Here we collect the density of states near the Fermi level, change in volume per atom and distance to the site's neighbours of 15 point defects in crystals that contain silicon. Every value was calculated with HSE06, using the unnamed plane-wave code.

| crystal | crystal structure | defect | DOS within 0.4 eV of the Fermi level (states/eV per atom) | change in volume (%) | mean distance to neighbours (Å) |
|---|---|---|---|---|---|
| Pd2Si | P-62m | Au-doped, cell of 27 atoms | 0.14 | 0.77 | 2.52 |
| BaSi2 | CdI2 type | 16.7% Na | 0.21 | -1.39 | 3.24 |
| Ni2Si3 | P6_3/mmc | Al-doped, cell of 30 atoms | 0.22 | 2.37 | 2.50 |
| WSi2 | I4/mmm | Au-doped, cell of 27 atoms | 0.25 | 2.03 | 2.66 |
| CoSi2 | fluorite | Ir-doped, cell of 24 atoms | 0.26 | 2.67 | 2.42 |
| PtSi | Pnma | 12.5% Zr | 0.28 | 3.26 | 2.76 |
| Ti2MoSi2 | P4/mbm | W-doped, cell of 30 atoms | 0.32 | -0.04 | 2.55 |
| YSi2 | I4_1/amd | Hf-doped, cell of 30 atoms | 0.33 | -1.17 | 3.00 |
| Hf5Si3 | P6_3/mcm | Ga-doped, cell of 32 atoms | 0.35 | 0.49 | 2.91 |
| ZrNi2Si2 | I4/mmm | Fe-doped, cell of 25 atoms | 0.38 | -0.24 | 2.25 |
| Mo5Si3 | I4/mcm | 10% V | 0.43 | -1.25 | 2.48 |
| Zr3Ti3SiGe2 | P-62m | Bi-doped, cell of 54 atoms | 0.43 | 1.18 | 2.90 |
| Y5Si3 | P6_3/mcm | Sb-doped, cell of 32 atoms | 0.45 | 0.91 | 3.27 |
| Co3Si | P6_3/mmc | Sb-doped, cell of 24 atoms | 0.51 | 3.37 | 2.51 |
| Nb5Si3 | P6_3/mcm | 5% Hf | 0.54 | 0.67 | 2.68 |

The change in volume per atom does not follow the distance to the site's neighbours in any obvious way across this set of crystals. Of all the crystals in the table, Sb-doped Co3Si has the largest change in volume per atom at 3.37 %, while BaSi2 with 16.7% Na has the smallest change in volume per atom at -1.39 %.